# Computed volume per atom and shear modulus for crystals of space group Pc

We report here the volume per atom and shear modulus of 9 crystals of space group Pc, as calculated at the PET-OMat-S level in UPET.

| crystal | volume per atom (Å³) | shear modulus (GPa) |
|---|---|---|
| Na2AlGaTe4 | 35.12 | 7.3 |
| Li2AlGaSe4 | 23.87 | 18.7 |
| In4SbAs3 | 31.32 | 23.1 |
| MgAs3P | 23.00 | 27.3 |
| Al3Ga3Sb4As2 | 27.96 | 30.4 |
| AlGaInAs3 | 25.51 | 33.4 |
| TaNbSbAs | 19.70 | 71.1 |
| Mg2GeSnN4 | 13.20 | 72.7 |
| ZrVO4 | 11.09 | 83.5 |

Na2AlGaTe4 shows the largest volume per atom (35.12 Å³) and ZrVO4 the smallest (11.09 Å³). The shear modulus broadly decreases as the volume per atom increases across the table. Al3Ga3Sb4As2 and Li2AlGaSe4 depart from this pattern: with 27.96 Å³ against 23.87 Å³, Al3Ga3Sb4As2 has the larger volume per atom, yet its shear modulus of 30.4 GPa is higher than the 18.7 GPa found for Li2AlGaSe4. The same holds for AlGaInAs3 relative to MgAs3P. Although the volume per atom of AlGaInAs3 (25.51 Å³) is larger than that of MgAs3P (23.00 Å³), the shear modulus of AlGaInAs3 (33.4 GPa) is higher than that of MgAs3P (27.3 GPa). Averaged over the 4 crystals that contain gallium, the volume per atom is 28.12 Å³. For the other crystals the mean is 19.66 Å³. Whether all of these crystals can be prepared is not something the present calculations can decide, and several exist only on paper.